This table collects calculated volume per atom and density for 7 crystals with the fluorite structure that contain tin, obtained with PBE in VASP 6.6.1. The mean atomic mass is taken from the formula, so it is not an output of the calculations.

```
crystal,mean atomic mass (u),volume per atom (Å³),density (g/cm³)
AgSn2,115,26.276,7.3
SnO2,50,11.371,7.3
SnF2,52,17.052,5.1
SnH2,40,13.010,5.1
AuSn2,145,26.217,9.2
PtSn2,144,23.448,10.2
IrSn2,143,22.189,10.7
```

As a tendency, the mean atomic mass increases with the volume per atom, so crystals with a larger volume per atom mostly show a higher mean atomic mass. The tendency does not hold for AgSn2 and PtSn2. Although the volume per atom of AgSn2 is larger (26.276 Å³ against 23.448 Å³), its mean atomic mass is lower (115 u against 144 u). AgSn2 has the largest volume per atom in the table, 26.276 Å³, and SnO2 has the smallest, 11.371 Å³.